**Volume per atom and formation energy calculated for crystals of space group Pm that contain oxygen**

The following table contains calculated values of volume per atom and formation energy for 20 crystals of space group Pm that contain oxygen. The calculations were carried out in VASP with PBEsol.

```
crystal	volume per atom (Å³)	formation energy (eV/atom)
CuSbTe2O8	16.238	-0.826
Li2H2SO	10.690	-1.111
Mg2ZnCdTe2O2	19.645	-1.172
CuSbS2O8	12.876	-1.238
Ta2NbPO2	13.273	-1.283
Zn3CdO4	12.852	-1.349
Mg2ZnCd5O8	14.492	-1.472
Zn3CdSn2O8	12.066	-1.500
Mg2Zn4Ga3InO12	11.588	-1.814
BaSrTe2O6	17.147	-2.018
WSiO5	13.533	-2.240
AlGaO3	9.684	-2.459
Li4Mg2SiGeO8	10.476	-2.471
TiNbVWO8	10.781	-2.557
K2Y2SO3	18.336	-2.560
HfV3O8	16.371	-2.648
TiTaV2O8	10.511	-2.749
Ba2SrTi3O9	12.390	-3.268
La2ScTiO6	15.264	-3.383
La3LuO6	15.154	-3.509
```

For Mg2ZnCdTe2O2, the volume per atom is largest in the table, at 19.645 Å³. For AlGaO3, it is smallest, at 9.684 Å³. If the formation energy and the volume per atom of the crystals are compared, no clear pattern is found. The formation energy of TiNbVWO8 (-2.557 eV/atom) is close to that of K2Y2SO3 (-2.560 eV/atom). Their volume per atom, however, differs clearly, with 10.781 Å³ for TiNbVWO8 against 18.336 Å³ for K2Y2SO3. The 3 crystals that contain tellurium have a mean volume per atom of 17.677 Å³. For the others, a mean of 12.961 Å³ is found.